**Films that contain tellurium: ionisation energy, surface energy, band gap and electron affinity**

This table lists the ionisation energy, surface energy, band gap and electron affinity of 14 films that contain tellurium. All values were calculated with LDA in SIESTA 5.4.2.

```
crystal,crystal structure,film,ionisation energy (eV),surface energy (J/m²),band gap (eV),electron affinity (eV)
NiPtTe2(11-20),R3m,3.9 Å,5.2,0.94,0.173,5.0
GeSnTeSe(11-20),R3m,6.3 Å,4.7,0.58,0.431,4.3
ZnCd2Te2S(010),Imm2,8.6 Å,5.3,0.42,1.093,4.2
InCuTe2(110),I-42d,8.7 Å,4.8,0.50,0.800,4.0
Zn2CdHg3Te6(010),Cm,13.4 Å,5.2,0.34,1.189,4.0
Pb2TeSe(11-20),R-3m,8.9 Å,4.9,0.46,0.910,4.0
SnPb2TeSe2(110),I4/mmm,9.2 Å,4.3,0.41,0.294,4.0
Zn2TeSe(11-20),R3m,6.2 Å,5.6,0.50,1.731,3.9
ZnHgTeSe(11-20),P3m1,6.4 Å,5.5,0.31,1.790,3.7
Cd2TeSe(11-20),P3m1,4.4 Å,5.9,0.34,2.373,3.5
ZnTe(110),zinc blende,8.7 Å,5.4,0.47,2.079,3.3
MgPbTeSe(11-20),R3m,4.3 Å,5.2,0.39,1.972,3.2
LiTeH(110),Pmc2_1,7.4 Å,5.2,0.23,2.568,2.7
Na2Te(111),antifluorite,8.4 Å,4.2,0.26,2.380,1.8
```

As a rule, the surface energy is lower where the band gap is larger. This is a tendency, not a strict law. Zn2TeSe(11-20) and SnPb2TeSe2(110) go against this tendency. Zn2TeSe(11-20) has the larger band gap of the two (1.731 eV against 0.294 eV), yet its surface energy (0.50 J/m²) is higher than that of SnPb2TeSe2(110) (0.41 J/m²).

The same happens for ZnTe(110) and Zn2CdHg3Te6(010). Although ZnTe(110) has a larger band gap (2.079 eV, against 1.189 eV for Zn2CdHg3Te6(010)), its surface energy is higher, at 0.47 J/m² compared with 0.34 J/m². The surface energy ranges from 0.23 J/m² for LiTeH(110) to 0.94 J/m² for NiPtTe2(11-20).